## Results for crystals of two elements: minimum direct gap and maximum zone-centre phonon frequency without LO shift

For 6 crystals of two elements, the minimum direct gap and maximum zone-centre phonon frequency without LO shift were calculated with PBE+D3 using CP2K, and the results are given below.

| crystal | minimum direct gap (eV) | max. phonon at Γ, no LO shift (cm⁻¹) |
|---|---|---|
| Li2S (antifluorite) | 4.46 | 414 |
| Li3Sb (Fm-3m) | 2.63 | 354 |
| Li3Bi (Fm-3m) | 1.34 | 329 |
| As2Se3 (R-3m) | 0.35 | 251 |
| HgTe (P3_221) | 0.43 | 162 |
| AgI (P4/nmm) | 1.32 | 120 |

A larger minimum direct gap generally went together with a higher maximum zone-centre phonon frequency without LO shift. AgI and As2Se3 did not follow this tendency. AgI had the larger minimum direct gap of the two (1.32 eV against 0.35 eV), but its maximum zone-centre phonon frequency without LO shift of 120 cm⁻¹ was lower than the 251 cm⁻¹ of As2Se3. The mean maximum zone-centre phonon frequency without LO shift was 366 cm⁻¹ for the 3 crystals that contain lithium, and 178 cm⁻¹ for the rest. Although Li3Bi and AgI were nearly matched in minimum direct gap (1.34 eV against 1.32 eV), the maximum zone-centre phonon frequency without LO shift came out at 329 cm⁻¹ for Li3Bi and 120 cm⁻¹ for AgI. At 414 cm⁻¹, Li2S showed the highest maximum zone-centre phonon frequency without LO shift of the table. AgI showed the lowest maximum zone-centre phonon frequency without LO shift, at 120 cm⁻¹.